Using LDA in SIESTA, the effective electron mass and minimum direct gap were calculated for 13 crystals of space group Pmm2, and the results are tabulated below. Before the calculations, the structures were relaxed using PBEsol. The mean atomic mass is fixed by the formula and does not depend on the calculations.

| crystal | electron mass (mₑ) | minimum direct gap (eV) | mean atomic mass (u) |
|---|---|---|---|
| ScTaGe2O6 | 0.554 | 2.905 | 47 |
| ScTaSn2O6 | 0.339 | 2.156 | 56 |
| Ba2HfTiO6 | 1.567 | 2.651 | 60 |
| BaZr2PbO6 | 0.649 | 3.439 | 62 |
| K2NbSbO6 | 0.230 | 1.267 | 39 |
| ScTaPb2O6 | 0.318 | 2.522 | 74 |
| Ba2ZrTiO6 | 0.682 | 2.671 | 51 |
| BaSrZr2O6 | 0.543 | 3.408 | 50 |
| Al4SbAsP2 | 0.266 | 0.631 | 46 |
| Nb2O5 | 0.538 | 2.002 | 38 |
| Ga4SbAsP2 | 0.052 | 0.394 | 67 |
| Ba2TiSnO6 | 0.356 | 2.346 | 54 |
| Mg2ScTaO6 | 0.483 | 2.481 | 37 |

Where the minimum direct gap is larger, the effective electron mass is mostly larger too. ScTaPb2O6 and Nb2O5 run against this: ScTaPb2O6 has the larger minimum direct gap (2.522 eV against 2.002 eV), yet its effective electron mass is smaller, 0.318 mₑ against 0.538 mₑ. The minimum direct gap is almost equal for Ba2HfTiO6 and Ba2ZrTiO6, at 2.651 eV and 2.671 eV, yet their effective electron mass differs clearly, 1.567 mₑ against 0.682 mₑ. Such calculations cannot confirm that all of these crystals can be made. Some have so far existed only on paper.